The following table gives calculated values of outward shift of the neighbours, defect formation energy and maximum shift of a host atom for 11 gallium vacancies in crystals that contain oxygen. All values were obtained with PET-OMat-S in UPET 0.3.1.

| crystal | crystal structure | defect | mean outward shift of neighbours (Å) | defect formation energy (eV) | max. shift of a host atom (Å) |
|---|---|---|---|---|---|
| BaCaGa4O8 | Imm2 | Ga vacancy, cell of 27 atoms | 0.19 | 9.263 | 0.31 |
| Ga2O3 | R-3c | Ga vacancy, cell of 39 atoms | 0.18 | 8.560 | 0.27 |
| LaGaO3 | R-3c | Ga vacancy, cell of 29 atoms | 0.09 | 8.154 | 0.26 |
| GaIn3O6 | R3 | Ga vacancy, cell of 39 atoms | 0.23 | 9.033 | 0.24 |
| GaInO3 | R32 | Ga vacancy, cell of 39 atoms | 0.22 | 8.729 | 0.24 |
| AlGa2InO6 | R3 | Ga vacancy (site 2 of 2), cell of 39 atoms | 0.18 | 8.747 | 0.22 |
| GaBO3 | R-3c | Ga vacancy, cell of 39 atoms | 0.16 | 9.270 | 0.19 |
| GaAgO2 | P6_3/mmc | Ga vacancy, cell of 31 atoms | 0.14 | 7.782 | 0.15 |
| Ga2CO | P3m1 | Ga vacancy (next to 3 C and 1 O), cell of 35 atoms | 0.12 | 4.796 | 0.14 |
| GaCuO2 | P6_3/mmc | Ga vacancy, −1% biaxial strain in the (0001) plane, cell of 31 atoms | 0.13 | 6.403 | 0.13 |
| GaAuO2 | P6_3/mmc | Ga vacancy, cell of 31 atoms | 0.12 | 5.841 | 0.12 |

Of the crystals listed, the Ga vacancy in GaIn3O6 has the largest outward shift of the neighbours, at 0.23 Å, and the Ga vacancy in LaGaO3 the smallest outward shift of the neighbours, at 0.09 Å. The table shows a broad tendency for the defect formation energy to follow the outward shift of the neighbours: where the outward shift of the neighbours is larger, the defect formation energy is usually higher too. The Ga vacancy in GaInO3 departs from this trend. Its outward shift of the neighbours is larger than that of the Ga vacancy in GaBO3 (0.22 Å against 0.16 Å), yet its defect formation energy is lower (8.729 eV against 9.270 eV). The 3 crystals that contain indium have a mean outward shift of the neighbours of 0.21 Å, compared with 0.14 Å for the remainder.

Defect energies are reported for neutral defects, with atoms exchanged against the pure elements.